The table below lists the elastic constant C13, Young's modulus and formation energy of 13 crystals of four elements. All values were calculated with PET-OMat-S in UPET 0.3.1.

| crystal | structure | C13 (GPa) | Young's modulus (GPa) | formation energy (eV/atom) |
|---|---|---|---|---|
| AlIn6Sb5As2 | R3m | 21.39 | 50.52 | −0.1411 |
| Sr2AgPtAs2 | P-6m2 | 28.21 | 69.27 | −0.8842 |
| LiLa2NiSb4 | P-4m2 | 47.50 | 75.40 | −0.8260 |
| Li2MnCoP2 | P-4m2 | 48.08 | 113.77 | −0.6843 |
| Li2ScTiRh4 | R-3m | 96.26 | 138.55 | −0.6091 |
| Co3Ni5Si2Ge2 | P3m1 | 103.51 | 141.05 | −0.3211 |
| VCo2MoSb4 | P-6m2 | 107.10 | 148.94 | 0.0296 |
| Al3CoPtRh | P4mm | 163.74 | 155.13 | −0.8617 |
| Co2NiSiGe | P-6m2 | 109.80 | 177.47 | −0.2685 |
| Al3NiRhRu | P4mm | 114.47 | 256.84 | −0.8196 |
| TiVMoN3 | P3m1 | 232.63 | 304.64 | −1.0026 |
| ZrTi2Cr2N5 | R3m | 138.25 | 359.56 | −1.2272 |
| Ti3V2C2N3 | R3m | 171.21 | 388.18 | −1.2021 |

In general, the Young's modulus rises with the elastic constant C13, though not in every case. Al3CoPtRh and Al3NiRhRu run against this tendency. Al3CoPtRh has the higher elastic constant C13 (163.74 GPa against 114.47 GPa), yet its Young's modulus is lower (155.13 GPa against 256.84 GPa). A mean elastic constant C13 of 180.70 GPa is found for the 3 crystals that contain nitrogen. The rest of the table gives a mean of 84.01 GPa.